## Computed surface energy, electron affinity, minimum direct gap and mean nearest-neighbour distance for a set of films with (111) faces

The table below lists the surface energy, electron affinity, minimum direct gap and mean nearest-neighbour distance of 14 films with (111) faces, all calculated with r2SCAN in VASP 6.6.1.

| crystal | crystal structure | film | surface energy (J/m²) | electron affinity (eV) | minimum direct gap (eV) | mean nearest-neighbour distance (Å) |
|---|---|---|---|---|---|---|
| Cs2TeI6(111) | Fm-3m | 6.7 Å | 0.065 | 4.1 | 2.04 | 3.187 |
| BaCl2(111) | fluorite | 17.1 Å | 0.216 | 1.3 | 6.09 | 3.163 |
| Cs2PtI6(111) | Fm-3m | 6.5 Å | 0.077 | 4.5 | 1.26 | 2.977 |
| Rb2PtI6(111) | Fm-3m | 6.4 Å | 0.071 | 4.6 | 1.21 | 2.936 |
| CaCl2(111) | fluorite | 7.6 Å | 0.208 | 1.8 | 5.89 | 2.898 |
| Mg2Sn(111) | antifluorite | 15.7 Å | 0.508 | 3.0 | 1.33 | 2.888 |
| Cs2TeCl6(111) | Fm-3m | 12.0 Å | 0.080 | 3.2 | 3.10 | 2.801 |
| Cs2SnCl6(111) | Fm-3m | 17.9 Å | 0.085 | 3.8 | 3.31 | 2.724 |
| Mg2Ge(111) | antifluorite | 3.7 Å | 0.698 | 2.5 | 1.05 | 2.705 |
| SrF2(111) | fluorite | 16.6 Å | 0.439 | 0.9 | 7.32 | 2.499 |
| Li2S(111) | antifluorite | 6.6 Å | 0.403 | 0.8 | 4.15 | 2.427 |
| CdF2(111) | fluorite | 15.6 Å | 0.476 | 4.8 | 4.11 | 2.341 |
| Ag2O(111) | Pn-3m | 11.1 Å | 0.655 | 4.5 | 0.56 | 2.060 |
| Cu2O(111) | Pn-3m | 7.3 Å | 0.987 | 4.1 | 0.75 | 1.837 |

Cu2O(111) stands out with the highest surface energy in the table (0.987 J/m²), while the lowest surface energy belongs to Cs2TeI6(111) (0.065 J/m²). If you sort the table by mean nearest-neighbour distance, you will find that a larger mean nearest-neighbour distance generally means a lower surface energy. BaCl2(111) and Cs2TeCl6(111) are an example that does not fit. Although the mean nearest-neighbour distance of BaCl2(111) is larger (3.163 Å, versus 2.801 Å for Cs2TeCl6(111)), its surface energy is higher (0.216 J/m², versus 0.080 J/m²). Taking the mean surface energy of the 4 crystals that contain caesium gives 0.077 J/m², and the same mean for all the others gives 0.466 J/m².